## Point defects in crystals that contain lead: outward shift of the neighbours, maximum gap near the Fermi level and maximum shift of a host atom

Below are 13 point defects in crystals that contain lead with their outward shift of the neighbours, maximum gap near the Fermi level and maximum shift of a host atom. All values were calculated with PBE using CP2K 2026.2.

```
crystal,crystal structure,defect,mean outward shift of neighbours (Å),max. gap near the Fermi level (eV),max. shift of a host atom (Å)
PbTe,rock salt,"Pb vacancy, cell of 31 atoms",0.029,0.6,0.029
Pb3TeSeS,P3m1,"S-on-Se antisite, cell of 24 atoms",-0.047,0.6,0.070
MgPb3Se4,R-3m,"Pb vacancy (site 2 of 2), cell of 31 atoms",0.055,0.5,0.113
ZrTi2Pb3O9,Pmm2,"O vacancy (site 5 of 6), cell of 29 atoms",0.008,1.1,0.134
Pb4TeSeS2,P2/m,"Pb vacancy (next to 3 S, 1 Se and 2 Te), cell of 31 atoms",0.041,0.4,0.177
Sn4PbTe5,I4/mmm,"Sn vacancy (site 2 of 2), cell of 29 atoms",-0.018,0.3,0.214
ZrTiPb2O6,Pmm2,"O vacancy (next to 2 Ti), cell of 29 atoms",0.223,1.3,0.274
Si3Pb2C5,C2,"C vacancy (site 2 of 3), cell of 29 atoms",0.192,0.8,0.280
BaZr2PbO6,Pmm2,"O vacancy (6-fold site), cell of 29 atoms",0.051,2.6,0.376
HfTiPb2O6,P4mm,"O vacancy (next to 2 Hf), cell of 29 atoms",0.225,1.1,0.505
Ti2SnPb3O9,Pm,"Pb vacancy (site 3 of 3), cell of 29 atoms",0.219,1.4,0.533
WMoPb2O8,I-4,"Pb vacancy (site 2 of 2), cell of 23 atoms",0.249,2.0,0.785
CrPb2O5,C2/m,"Pb vacancy (3-fold site), cell of 31 atoms",0.449,1.2,0.906
```

On the whole, sorting by maximum shift of a host atom also sorts by maximum gap near the Fermi level, with some departures. Compare the Pb vacancy in CrPb2O5 with the O vacancy in BaZr2PbO6: maximum shift of a host atom 0.906 Å against 0.376 Å, maximum gap near the Fermi level 1.2 eV against 2.6 eV. The maximum shift of a host atom of the Pb vacancy in CrPb2O5 is larger, yet its maximum gap near the Fermi level is smaller. For the 7 crystals that contain oxygen, the mean maximum gap near the Fermi level is 1.5 eV, against 0.5 eV for the others. Maximum gap near the Fermi level ranges from 0.3 eV for the Sn vacancy in Sn4PbTe5 to 2.6 eV for the O vacancy in BaZr2PbO6.